The table lists distance to the site's neighbours and change in volume per atom for 16 point defects in crystals that contain aluminium, calculated with PBEsol in GPAW.

| crystal | crystal structure | defect | mean distance to neighbours (Å) | change in volume (%) |
|---|---|---|---|---|
| AlInO3 | Cm | 25% Sn | 2.05 | 0.6 |
| AlB3P4 | P-4m2 | 12.5% Se | 2.15 | 2.1 |
| ScAlGaN3 | P3m1 | Zr-doped, cell of 24 atoms | 2.20 | 0.8 |
| Al2BP3 | P3m1 | Si-doped, cell of 24 atoms | 2.24 | -1.8 |
| Al2PN | P3m1 | Se-doped, cell of 36 atoms | 2.41 | 1.2 |
| MnAlCoSi | F-43m | As-doped, cell of 32 atoms | 2.43 | 0.6 |
| Al3As2P | P3m1 | Ge-doped, cell of 24 atoms | 2.46 | 0.2 |
| AlBP2 | R3m | Hg-doped, cell of 28 atoms | 2.50 | 3.8 |
| AlIn5As3P3 | P3m1 | Mg-doped, cell of 36 atoms | 2.52 | -0.3 |
| Al4As3P | Pmm2 | Cd-doped, cell of 32 atoms | 2.58 | 1.0 |
| AlGaIn2Sb4 | Amm2 | Zn-doped, cell of 32 atoms | 2.61 | -1.7 |
| AlIn2As3 | Imm2 | Hg-doped, cell of 30 atoms | 2.61 | 1.2 |
| Al2SbAs | P-4m2 | 25% Sn | 2.63 | 0.2 |
| Ti2AlGa | Pmmm | 25% Ta, +1% biaxial strain in the (001) plane | 2.83 | 0.8 |
| Al3NiPtRh | P4mm | Cd-doped, cell of 24 atoms | 2.86 | 1.8 |
| Al5Ag | C2/m | Sn-doped, cell of 36 atoms | 2.94 | 1.7 |

Sorting the crystals by change in volume per atom leaves the distances to the site's neighbours without a clear trend.